## Crystals of space group R-3: effective electron mass, band gap and formation energy

The table below lists the effective electron mass, band gap and formation energy of 12 crystals of space group R-3, calculated with LDA in VASP 6.6.1. The mean atomic mass is not a result of the calculations. It follows directly from the chemical formula.

```
crystal,mean atomic mass (u),electron mass (mₑ),band gap (eV),formation energy (eV/atom)
MgSiO3,20.08,0.41,6.45,-3.185
Sc3AlO6,25.78,2.28,4.05,-3.780
AlGa3O6,33.21,0.29,3.65,-2.553
MgSnO3,38.20,0.30,2.89,-2.488
MgGeS3,38.62,0.45,0.76,-0.791
AlIn3O6,46.74,0.22,1.86,-2.256
La2AlGaO6,47.05,1.23,4.23,-3.445
La2ScGaO6,48.85,2.12,4.38,-3.521
LuAlO3,49.99,0.48,4.80,-3.612
La2GaInO6,55.84,0.57,3.62,-2.969
TaNbAg2O6,58.56,0.44,1.27,-2.237
HgSnS3,83.10,0.08,0.51,-0.389
```

The band gap and the formation energy broadly move in opposite directions. A crystal with a larger band gap will usually have a lower formation energy, though not always. MgSiO3 and Sc3AlO6 go against this tendency. The band gap is larger for MgSiO3 (6.45 eV) than for Sc3AlO6 (4.05 eV), whereas the formation energy of MgSiO3, -3.185 eV/atom, is higher than that of Sc3AlO6, -3.780 eV/atom. The band gap ranges from 0.51 eV for HgSnS3 to 6.45 eV for MgSiO3.